For 15 crystals that contain iron, the quasiparticle mass enhancement and maximum instantaneous d-shell moment were calculated with PBEsol+DMFT using w2dynamics, and the results are given below. The geometries are those obtained from an earlier relaxation with PBEsol. The DMFT results are for the paramagnetic state at 600 K.

```
crystal          structure  mass enhancement  max. instantaneous moment of a d shell (μB)
Fe2Se2S                 C2               1.4                                        1.675
InFePb                Ima2               4.5                                        2.333
TaFe3           Cu3Au type               2.1                                        1.887
Ti2MnAl2FeNi2        P-4m2               1.5                                        1.791
YFe2           cubic Laves               2.5                                        2.087
VFe3            Cu3Au type               1.9                                        1.885
Ti2MnAl2FePd2        P-4m2               1.7                                        1.859
Mn3Fe                Fm-3m               3.4                                        2.498
Ta3NbFe12            Im-3m               2.1                                        1.894
Fe3Mo           Cu3Au type               1.8                                        1.867
Fe5B2                 C2/c               2.3                                        2.087
Ti3FeS6                R-3               1.3                                        1.630
FePb                P6/mmm               4.7                                        2.317
FeCo8               I4/mmm               2.3                                        2.348
FeGePb                Ima2               3.6                                        2.111
```

Among the listed crystals, the maximum instantaneous d-shell moment of Mn3Fe is largest and that of Ti3FeS6 is smallest, with 2.498 μB and 1.630 μB respectively. For most crystals in the table, a larger maximum instantaneous d-shell moment is accompanied by a larger quasiparticle mass enhancement. One deviation is found for Mn3Fe and FePb. The maximum instantaneous d-shell moment is 2.498 μB for Mn3Fe and 2.317 μB for FePb, while the quasiparticle mass enhancement is 3.4 and 4.7, so the quasiparticle mass enhancement of Mn3Fe is smaller despite its larger maximum instantaneous d-shell moment. A further exception is found for FeCo8 and FeGePb: the maximum instantaneous d-shell moment of FeCo8 is larger (2.348 μB against 2.111 μB), yet its quasiparticle mass enhancement is smaller (2.3 against 3.6). A mean maximum instantaneous d-shell moment of 1.760 μB is obtained for the 3 crystals that contain titanium, compared with 2.082 μB for the others. Although the maximum instantaneous d-shell moment is almost equal for FePb and FeCo8, at 2.317 μB and 2.348 μB, the quasiparticle mass enhancement differs markedly: 4.7 for FePb against 2.3 for FeCo8.